Maximum zone-centre phonon frequency without LO shift, density and minimum optical phonon frequency, computed for crystals that contain silicon

For 8 crystals that contain silicon, this entry gives maximum zone-centre phonon frequency without LO shift, density and minimum optical phonon frequency as obtained from PET-OMat-S calculations in UPET.

```
crystal,"max. phonon at Γ, no LO shift (cm⁻¹)",density (g/cm³),min. optical phonon at Γ (cm⁻¹)
HfSiN2 (P4/mmm),498,8.66,-392.1
TiCoPt3Si10 (R3m),383,6.86,22.2
Si3Sn2 (R-3m),454,4.09,26.5
HfTi2TaSi4 (Pmm2),383,7.43,44.8
NiPtIr2Si4 (Amm2),415,11.50,88.1
Si2PbN4 (I-42d),888,6.28,103.2
CeCo2Si2 (I4/mmm),370,6.87,143.0
Co4Si3Ge (Pm),402,6.72,146.4
```

In this set the density is highest for NiPtIr2Si4 (11.50 g/cm³) and lowest for Si3Sn2 (4.09 g/cm³). No clear relation between density and maximum zone-centre phonon frequency without LO shift appears in this table. By convention, imaginary phonon frequencies are listed in the table as negative numbers. Any such value indicates that the structure is unstable in this form.